All values in the table were calculated with r2SCAN using VASP 6.6.1. They cover the density and effective electron mass of 9 crystals of space group P1 that contain oxygen.

```
crystal         density (g/cm³)  electron mass (mₑ)
ZrTiSi2N4O2                3.26               2.622
SiGeSnO6                   4.05               0.479
Zn4AsPH2O10                4.36               0.400
TeH2O3                     4.43               0.859
MgZn3Si2Ge2O12             4.55               0.382
Mg3ZnCd2O6                 4.80               0.275
LuYSiGeO7                  5.39               0.462
MgZn3Cd2O6                 5.65               0.186
Zn3CdSi2Ge2O12             6.43               0.279
```

The density ranges from 3.26 g/cm³ for ZrTiSi2N4O2 to 6.43 g/cm³ for Zn3CdSi2Ge2O12. Across the table, the density largely falls as the effective electron mass rises. LuYSiGeO7 and MgZn3Si2Ge2O12 do not follow this: LuYSiGeO7 has the larger effective electron mass (0.462 mₑ against 0.382 mₑ), but its density is higher (5.39 g/cm³ against 4.55 g/cm³). Splitting the table into the 3 crystals that contain cadmium and the rest gives mean densities of 5.63 g/cm³ and 4.34 g/cm³. The effective electron mass of Mg3ZnCd2O6 (0.275 mₑ) is close to that of Zn3CdSi2Ge2O12 (0.279 mₑ). Their densities, 4.80 g/cm³ and 6.43 g/cm³, are not.

Calculations of this kind say nothing about synthesisability. Some of the crystals listed are known only on paper.